Listed below are the lattice parameter a and density of 15 crystals of space group P3m1 that contain sulfur, as obtained from calculations at the r2SCAN+D3(BJ) level with GPAW 26.7.0.

\begin{tabular}{lrr}
\hline
crystal & a (Å) & density (g/cm³) \\
\hline
CdHgTeS & 4.374 & 6.6 \\
ZnHgSeS & 4.059 & 6.5 \\
Ga6In2Se5S3 & 3.751 & 4.8 \\
SnSeS & 3.740 & 5.2 \\
Ga4Se3S & 3.717 & 4.8 \\
Ga2SeS & 3.674 & 4.5 \\
ZrSnS4 & 3.663 & 4.1 \\
Pt4Se5S3 & 3.656 & 8.8 \\
HfTiS4 & 3.532 & 4.7 \\
GeSeS & 3.499 & 4.8 \\
SiSeS & 3.382 & 3.9 \\
Nb3ReSe4S4 & 3.372 & 6.2 \\
W2TeSe2S & 3.316 & 9.1 \\
WMoSe3S & 3.266 & 7.7 \\
Mo2SeS3 & 3.201 & 5.5 \\
\hline
\end{tabular}

With a lattice parameter a of 4.374 Å, CdHgTeS stands at the top of the set. Mo2SeS3 stands at the bottom, with 3.201 Å. No consistent tendency in the density can be read from the lattice parameter a for this set of crystals. A steady rise in lattice parameter a is seen when one element is exchanged for the one below it in its group: SiSeS 3.382 Å, GeSeS 3.499 Å, SnSeS 3.740 Å.